**Table of formation energy, volume per atom and density for crystals that contain lithium**

I ran PBE calculations in SIESTA for 15 crystals that contain lithium, and the table collects their formation energy, volume per atom and density. The mean atomic mass column comes from the chemical formula alone.

| crystal | structure | mean atomic mass (u) | formation energy (eV/atom) | volume per atom (Å³) | density (g/cm³) |
|---|---|---|---|---|---|
| LiScBr2N2 | P2_1/c | 40.0 | -1.11 | 23.916 | 2.774 |
| LiLaPbP2 | Pmmm | 83.0 | -0.72 | 22.594 | 6.100 |
| LiBr | rock salt | 43.4 | -1.73 | 21.256 | 3.392 |
| Li4Zn2SnPb | R-3m | 60.6 | -0.24 | 17.561 | 5.726 |
| Li2Mg4NiPt | R-3m | 45.6 | -0.33 | 16.204 | 4.674 |
| LiTiS2 | P-3m1 | 29.7 | -1.54 | 16.083 | 3.070 |
| LiNbSO | Pmm2 | 37.0 | -1.55 | 15.516 | 3.957 |
| K3LiCr2O8 | P-3m1 | 25.4 | -2.21 | 15.285 | 2.764 |
| Li3Cu | Cu3Au type | 21.1 | 0.04 | 15.114 | 2.317 |
| LiIr6P4 | P-6m2 | 116.7 | -0.43 | 14.311 | 13.546 |
| Li2HCl | P4/mbm | 12.6 | -0.96 | 14.236 | 1.468 |
| NaLiO | half-Heusler | 15.3 | -1.44 | 11.972 | 2.123 |
| LiCo6P4 | P-6m2 | 44.0 | -0.61 | 11.325 | 6.457 |
| NaLiO | P4/nmm | 15.3 | -1.57 | 10.589 | 2.401 |
| Li3TaO4 | I4/mmm | 33.2 | -2.49 | 9.263 | 5.955 |

On the whole, density rises with mean atomic mass in this table, with some exceptions. LiBr does not fit the trend. Compared with Li3TaO4, its mean atomic mass is higher (43.4 u against 33.2 u), while its density is lower (3.392 g/cm³ against 5.955 g/cm³). Volume per atom: 21.256 Å³ for LiBr, 9.263 Å³ for Li3TaO4. This is why LiBr ends up less dense despite its heavier atoms. Density is mass per atom divided by volume per atom, and the volume ratio wins. I also found Li4Zn2SnPb and LiCo6P4 going against it. With 60.6 u against 44.0 u, Li4Zn2SnPb has a higher mean atomic mass than LiCo6P4, while its density of 5.726 g/cm³ is lower than that of LiCo6P4, which is 6.457 g/cm³. I would have expected Li4Zn2SnPb to be denser than LiCo6P4, given its heavier atoms. Its volume per atom is larger, though (17.561 Å³ against 11.325 Å³), and with density equal to mean atomic mass over volume per atom, that explains the result.